Minimum direct gaps of crystals that contain titanium: calculated values

In the table, calculated values of the minimum direct gaps are given for 11 crystals that contain titanium. The calculations were performed with Quantum ESPRESSO 7.5 at the r2SCAN level. The calculations were based on structures relaxed in advance with PBEsol. The mean atomic mass was determined from the formula of each crystal, not from the calculations.

| crystal | structure | mean atomic mass (u) | minimum direct gap (eV) |
|---|---|---|---|
| Zr3TiS8 | I-42m | 48.2 | 1.083 |
| TiSi3C4 | P3m1 | 22.5 | 1.697 |
| TiS2 | I-42d | 37.3 | 2.037 |
| SrTiO3 | I4/mcm | 36.7 | 2.506 |
| SrCaTi2O6 | I4mm | 31.9 | 2.580 |
| Cs2TiCl6 | Fm-3m | 58.5 | 2.714 |
| BaCaTi2O6 | Pm | 36.9 | 2.839 |
| BaTiO3 | Pm | 46.6 | 2.917 |
| HfTiO4 | P-4m2 | 48.4 | 2.975 |
| Sr2HfTiO6 | P4/mmm | 49.8 | 3.080 |
| TiO2 | C2 | 26.6 | 4.298 |

For the crystals listed, the minimum direct gap does not follow the mean atomic mass in any evident way. Averaged over the 7 crystals that contain oxygen, the minimum direct gap is 3.028 eV. For the remaining crystals, the average is 1.883 eV.